**Computed minimum direct gap, electron affinity and ionisation energy for films with (110) faces**

The table below lists the minimum direct gap, electron affinity and ionisation energy of 9 films with (110) faces, all calculated with PBE in VASP.

```
crystal,crystal structure,film,minimum direct gap (eV),electron affinity (eV),ionisation energy (eV)
SrCa2H2F4(110),–,"10 Å, H at the surface",4.52,1.295,5.79
RbKIBr(110),P4/mmm,10.6 Å,4.00,1.741,5.74
NbBO4(110),I4_1/amd,6.7 Å,2.81,5.124,7.85
BaSe(110),rock salt,18.9 Å,1.72,2.237,3.90
SiGe(110),zinc blende,"5.9 Å, H-capped",1.54,3.196,4.74
GeSn(110),zinc blende,"8.8 Å, H-capped",0.56,3.986,4.54
Si(110),Ia-3,"9.4 Å, H-capped",0.52,4.004,4.53
Ge(110),Ia-3,"7.5 Å, H-capped",0.50,4.013,4.51
TiPtSi(110),half-Heusler,10.4 Å,0.15,4.048,4.19
```

The electron affinity and the minimum direct gap largely run against each other here: a larger electron affinity usually comes with a smaller minimum direct gap. NbBO4(110) and GeSn(110) run against this pattern. NbBO4(110) has the larger electron affinity (5.124 eV vs. 3.986 eV), and still its minimum direct gap, 2.81 eV, is larger than the 0.56 eV found for GeSn(110).